For 9 single layers that contain selenium, the table gives the effective electron mass, mean nearest-neighbour distance and effective hole mass that VASP 6.6.1 yields at the PBE+D3(BJ) level.

```
crystal,electron mass (mₑ),mean nearest-neighbour distance (Å),hole mass (mₑ)
W2MoSe3S3,0.5,2.45,0.5
HfPt3Se5S3,0.5,2.47,0.3
GaInSe3,0.2,2.50,0.5
Hf2SeS3,0.4,2.56,0.2
GeSn2Se6,0.3,2.62,0.3
In4TeSe2S,0.2,2.64,0.3
GaTlTeSe,0.1,2.66,3.2
In6TeSe4S,0.2,2.68,0.3
BiAsTeSe2,0.1,2.80,0.7
```

Crystals with a larger mean nearest-neighbour distance mostly have a smaller effective electron mass. One exception involves GeSn2Se6 and GaInSe3. The mean nearest-neighbour distance of GeSn2Se6 is larger (2.62 Å against 2.50 Å), but its effective electron mass is larger (0.3 mₑ against 0.2 mₑ). BiAsTeSe2 shows the largest mean nearest-neighbour distance in the table (2.80 Å), while W2MoSe3S3 shows the smallest (2.45 Å).